Values of mean nearest-neighbour distance, band gap and density calculated for crystals that contain arsenic

For 8 crystals that contain arsenic, the mean nearest-neighbour distance, band gap and density given below were calculated with r2SCAN+D3(BJ)-ATM in the unnamed code.

```
crystal,mean nearest-neighbour distance (Å),band gap (eV),density (g/cm³)
AlInAs2 (P-4m2),2.5046,1.269,4.80
Al2GaAs3 (P3m1),2.4470,1.669,4.27
Ga2AsP (I-42d),2.3785,1.712,4.80
In7As6P (R3),2.6052,0.280,5.49
ZrPd7As2 (I4/mmm),2.5829,0.000,10.02
In3AsP2 (Imm2),2.5611,0.741,5.06
Ga2InAs3 (Imm2),2.4713,0.595,5.47
Sn2As2O7 (Fd-3m),2.0807,2.687,6.21
```

At the top of the mean nearest-neighbour distance scale stands In7As6P with 2.6052 Å, at the bottom Sn2As2O7 with 2.0807 Å. The band gap broadly decreases as the mean nearest-neighbour distance increases across the table. The trend does not hold for AlInAs2 relative to Ga2InAs3. The mean nearest-neighbour distance is larger for AlInAs2 (2.5046 Å) than for Ga2InAs3 (2.4713 Å), while the band gap is larger for AlInAs2 (1.269 eV) than for Ga2InAs3 (0.595 eV).